### Results for crystals with the fcc structure: lattice parameter a, transverse speed of sound and longitudinal speed of sound

The values of lattice parameter a, transverse speed of sound and longitudinal speed of sound shown here for 9 crystals with the fcc structure were obtained from calculations with PET-MAD-S 1.6, run in UPET 0.3.1.

```json
[
  {"crystal": "Al", "a (Å)": 3.994, "transverse speed of sound (km/s)": 3.334, "longitudinal speed of sound (km/s)": 6.67},
  {"crystal": "Mg", "a (Å)": 4.508, "transverse speed of sound (km/s)": 2.996, "longitudinal speed of sound (km/s)": 5.79},
  {"crystal": "Sc", "a (Å)": 4.665, "transverse speed of sound (km/s)": 2.607, "longitudinal speed of sound (km/s)": 4.95},
  {"crystal": "Ca", "a (Å)": 5.567, "transverse speed of sound (km/s)": 2.647, "longitudinal speed of sound (km/s)": 4.56},
  {"crystal": "Pd", "a (Å)": 3.905, "transverse speed of sound (km/s)": 1.813, "longitudinal speed of sound (km/s)": 4.37},
  {"crystal": "Zr", "a (Å)": 4.555, "transverse speed of sound (km/s)": 1.604, "longitudinal speed of sound (km/s)": 3.84},
  {"crystal": "Ag", "a (Å)": 4.118, "transverse speed of sound (km/s)": 1.712, "longitudinal speed of sound (km/s)": 3.48},
  {"crystal": "Hf", "a (Å)": 4.480, "transverse speed of sound (km/s)": 1.449, "longitudinal speed of sound (km/s)": 2.93},
  {"crystal": "Au", "a (Å)": 4.146, "transverse speed of sound (km/s)": 1.097, "longitudinal speed of sound (km/s)": 2.83}
]
```

On the whole, transverse speed of sound and longitudinal speed of sound rise together in this table: where the transverse speed of sound is higher, the longitudinal speed of sound is mostly higher too. A departure from this pattern is seen for Ca and Sc. Their transverse speeds of sound are 2.647 km/s and 2.607 km/s, so Ca has the higher transverse speed of sound, but the longitudinal speeds of sound are 4.56 km/s and 4.95 km/s, so the longitudinal speed of sound of Ca is lower. Among these crystals, Al has the highest longitudinal speed of sound, 6.67 km/s, and Au has the lowest, 2.83 km/s.